## Data on crystals that contain oxygen: band gaps

The band gaps of the 10 crystals that contain oxygen in the following table are calculated values, obtained with RPBE as implemented in GPAW. The crystal structures used here had been relaxed beforehand with PBE. The column of mean atomic masses is taken from the formulas and does not come from the calculations.

```
crystal              mean atomic mass (u)  band gap (eV)
TaBiO4 (P-4m2)                       75.7          1.197
Sr2ScNbO6 (P4/mmm)                   40.9          0.828
Li2Sc2SiGe3O12 (P1)                  27.1          4.027
ZnGa2O4 (spinel)                     38.4          2.403
Ba2TiTaO6 (Fm-3m)                    59.9          0.000
WO3 (ReO3 type)                      58.0          0.616
Sr2TaAlO6 (Fm-3m)                    47.9          3.658
LaAuO2 (P-6m2)                       92.0          0.000
K2TaNbO6 (R3m)                       44.8          2.288
MgZn3Cd2O6 (P3m1)                    45.1          0.221
```

There is a general tendency for the mean atomic mass to be lower in crystals whose band gap is larger. The tendency does not hold for every pair. TaBiO4 has the larger band gap (1.197 eV against 0.221 eV for MgZn3Cd2O6), yet its mean atomic mass of 75.7 u is higher than that of MgZn3Cd2O6, at 45.1 u.